Overview of onset of strong absorption and reflectance at 589 nm for crystals that contain silver

For 8 crystals that contain silver, the table lists onset of strong absorption and reflectance at 589 nm. These are calculated values, obtained with r2SCAN (shifted to the PBE0 gap) in VASP 6.6.1. Unlike the other values, the mean atomic mass does not depend on the calculations, only on the formula.

| crystal | structure | onset of absorption above 10 per μm (eV) | mean atomic mass (u) | reflectance at 589 nm (%) |
|---|---|---|---|---|
| ScAg2AsS4 | P2/m | 2.7 | 57.98 | 34 |
| ScInAg2S4 | P2/m | 3.8 | 62.97 | 18 |
| ScAg2SbS4 | P2/m | 2.8 | 63.84 | 31 |
| GaInAg2S4 | I-42m | 3.5 | 66.07 | 19 |
| ScAg2BiS4 | P2/m | 3.4 | 74.74 | 28 |
| MgAg2GeSe4 | I-4 | 3.1 | 78.57 | 21 |
| Mg2Ag4GeSnSe8 | C2 | 3.0 | 81.45 | 21 |
| MgAg2SnSe4 | I-4 | 2.9 | 84.33 | 22 |

In most cases a higher onset of strong absorption goes with a lower reflectance at 589 nm, although there are exceptions. There are exceptions, such as ScAg2BiS4 compared with Mg2Ag4GeSnSe8. The onset of strong absorption is higher for ScAg2BiS4, at 3.4 eV rather than 3.0 eV, and yet the reflectance at 589 nm is higher, at 28 % rather than 21 %. The onset of strong absorption is highest for ScInAg2S4, at 3.8 eV, and lowest for ScAg2AsS4, at 2.7 eV. Going down the group in the series ScAg2AsS4 2.7 eV, ScAg2SbS4 2.8 eV, ScAg2BiS4 3.4 eV, the onset of strong absorption rises at every step.